Using VASP 6.6.1 with PBE, we computed formation energy, net spin moment per atom and mean nearest-neighbour distance for 7 crystals that contain manganese. The values follow.

| crystal | structure | formation energy (eV/atom) | net moment per atom (μB) | mean nearest-neighbour distance (Å) |
|---|---|---|---|---|
| Mn3SO6 | R-3 | -1.11 | 1.499 | 1.8365 |
| MnO2 | Fd-3m | -1.65 | 1.000 | 1.9221 |
| YNbMn2O6 | Cc | -2.35 | 1.000 | 2.0010 |
| BaSr3Mn4O12 | P-6m2 | -2.28 | 0.600 | 2.0860 |
| MnFe4Co3 | Cmm2 | 0.03 | 2.100 | 2.4485 |
| MnCdS2 | P3m1 | -0.57 | 1.250 | 2.4583 |
| MnFeNi2 | I-4m2 | 0.01 | 1.839 | 2.5125 |

Of all entries, MnFe4Co3 has the highest formation energy, at 0.03 eV/atom, and YNbMn2O6 the lowest, at -2.35 eV/atom. Broadly, a crystal with a higher formation energy also has a larger net spin moment per atom.

Compared with YNbMn2O6, BaSr3Mn4O12 has a higher formation energy (-2.28 eV/atom, -2.35 eV/atom) and still a smaller net spin moment per atom (0.600 μB, 1.000 μB). For the 4 entries that contain oxygen, the mean formation energy comes to -1.85 eV/atom, compared with -0.18 eV/atom for the rest.